We calculate the effective hole mass and effective electron mass of 8 sheets that contain sulfur. We use LDA and run the calculations in FLEUR. The table below shows the results. The crystal structures come from an earlier relaxation with PBE+D3(BJ).

| crystal | form | hole mass (mₑ) | electron mass (mₑ) |
|---|---|---|---|
| PtS2 | 2 layers | 0.524 | 0.36 |
| HfSeS | 2 layers | 0.193 | 0.36 |
| SnS2 | 2 layers | 0.428 | 0.38 |
| HfS2 | single layer | 0.234 | 0.39 |
| ZrS2 | single layer | 0.242 | 0.45 |
| WSeS | 4 layers | 0.645 | 0.54 |
| WS2 | 3 layers | 0.687 | 0.55 |
| MoS2 | 3 layers | 0.763 | 0.64 |

The effective hole mass ranges from 0.193 mₑ for HfSeS to 0.763 mₑ for MoS2. The effective electron mass and the effective hole mass tend to rise together. A larger effective electron mass usually goes with a larger effective hole mass. PtS2 has an effective electron mass of 0.36 mₑ and an effective hole mass of 0.524 mₑ. HfS2 has a larger effective electron mass, 0.39 mₑ. Its effective hole mass, 0.234 mₑ, is nonetheless smaller. This pair goes against the trend.